This table covers 6 point defects in crystals that contain iron. Listed are maximum atomic spin moment and outward shift of the neighbours, calculated at the r2SCAN+rVV10 level with the unnamed plane-wave code.

\begin{tabular}{lrrrr}
\hline
crystal & crystal structure & defect & max. spin moment of an atom (μB) & mean outward shift of neighbours (Å) \\
\hline
CrFeO3 & R-3 & Cr vacancy, cell of 39 atoms & 3.812 & 0.159 \\
FeTe & P4/nmm & Fe-on-Te antisite, cell of 32 atoms & 3.244 & 0.073 \\
La2AlFeO6 & R-3 & Al vacancy, cell of 39 atoms & 3.938 & 0.177 \\
GaFe3Co4 & P4/mmm & Ga-on-Co antisite, cell of 32 atoms & 3.099 & 0.024 \\
NbFeF6 & Fm-3m & Fe-on-Nb antisite, cell of 32 atoms & 4.049 & 0.042 \\
AlFe3 & Fm-3m & Fe vacancy (next to 8 Fe), cell of 31 atoms & 2.796 & -0.161 \\
\hline
\end{tabular}

The largest outward shift of the neighbours in the table belongs to the Al vacancy in La2AlFeO6 at 0.177 Å, the smallest to the Fe vacancy in AlFe3 at -0.161 Å. Crystals with a larger maximum atomic spin moment mostly have a larger outward shift of the neighbours as well. The Fe-on-Nb antisite in NbFeF6 and the Cr vacancy in CrFeO3 run against this tendency. The Fe-on-Nb antisite in NbFeF6 has the larger maximum atomic spin moment, 4.049 μB against 3.812 μB, yet its outward shift of the neighbours is smaller: 0.042 Å against 0.159 Å.